We calculated the density and lattice parameter a for 9 crystals of space group Imm2 that contain antimony with CHGNet 0.3.0 in the chgnet package. The results are given in the table. The column for mean atomic mass did not come from the calculations. It was worked out from the formula.

| crystal | density (g/cm³) | a (Å) | mean atomic mass (u) |
|---|---|---|---|
| AlGa6Sb7 | 5.147 | 4.3964 | 92.69 |
| AlGa2Sb3 | 4.936 | 4.3948 | 88.62 |
| Al2In3Sb3As2 | 4.922 | 4.3442 | 91.35 |
| Al2GaSb2As | 4.445 | 4.2770 | 73.69 |
| In3SbP2 | 5.015 | 4.2616 | 88.03 |
| AlIn2SbP2 | 4.512 | 4.1262 | 73.39 |
| AlGa2SbAs2 | 4.731 | 4.1242 | 73.01 |
| Ga5SbAs4 | 5.128 | 4.1143 | 77.01 |
| AlGa2SbP2 | 4.171 | 3.9542 | 58.36 |

Of all entries, AlGa6Sb7 had the largest lattice parameter a (4.3964 Å) and AlGa2SbP2 the smallest lattice parameter a (3.9542 Å). The table showed a tendency for the mean atomic mass to be higher in crystals whose lattice parameter a was larger.

This did not hold for AlIn2SbP2 and Ga5SbAs4. Although the lattice parameter a was larger for AlIn2SbP2 (4.1262 Å) than for Ga5SbAs4 (4.1143 Å), the mean atomic mass of AlIn2SbP2 (73.39 u) was lower than that of Ga5SbAs4 (77.01 u). Averaged over the 3 crystals that contain phosphorus, the lattice parameter a was 4.1140 Å. The remaining crystals averaged 4.2752 Å.